**Films that contain magnesium: calculated ionisation energy, minimum direct gap and electron affinity**

Covered here: 11 films that contain magnesium, each with its ionisation energy, minimum direct gap and electron affinity as calculated by LAK in VASP 6.6.1. Geometries come from an earlier relaxation with PBE.

| crystal | crystal structure | film | ionisation energy (eV) | minimum direct gap (eV) | electron affinity (eV) |
|---|---|---|---|---|---|
| CaMgF4(010) | Cmmm | 10.7 Å | 8.516 | 6.20 | 2.39 |
| MgV2O6(010) | C2/m | 6.9 Å | 7.951 | 3.25 | 4.73 |
| MgCdS2(11-20) | P3m1 | 8.2 Å | 6.736 | 3.14 | 3.59 |
| Mg4CdSe5(11-20) | R3m | 8.5 Å | 6.418 | 2.93 | 3.49 |
| MgCdTe2(11-20) | R3m | 4.6 Å | 5.875 | 2.76 | 3.12 |
| MgSiN2(010) | Pna2_1 | 16.2 Å | 5.742 | 3.73 | 2.21 |
| MgSe(110) | rock salt | 7.8 Å | 5.461 | 1.95 | 3.51 |
| Mg2AsI(11-20) | R3m | 4.4 Å | 5.428 | 2.58 | 3.12 |
| MgGeN2(100) | Pna2_1 | 13.9 Å | 5.057 | 1.80 | 3.31 |
| MgO(110) | rock salt | 9.0 Å | 4.971 | 2.46 | 2.51 |
| MgSn2O3(010) | P2_1/m | 8.0 Å | 4.828 | 1.80 | 3.08 |

Among all entries, CaMgF4(010) shows the highest ionisation energy (8.516 eV) and MgSn2O3(010) the lowest (4.828 eV). Across the table, minimum direct gap mostly increases along with ionisation energy, so a higher ionisation energy tends to mean a larger minimum direct gap. For MgCdS2(11-20) (ionisation energy 6.736 eV, minimum direct gap 3.14 eV) and MgSiN2(010) (ionisation energy 5.742 eV, minimum direct gap 3.73 eV), the tendency fails: the higher ionisation energy belongs to MgCdS2(11-20), yet its minimum direct gap is smaller.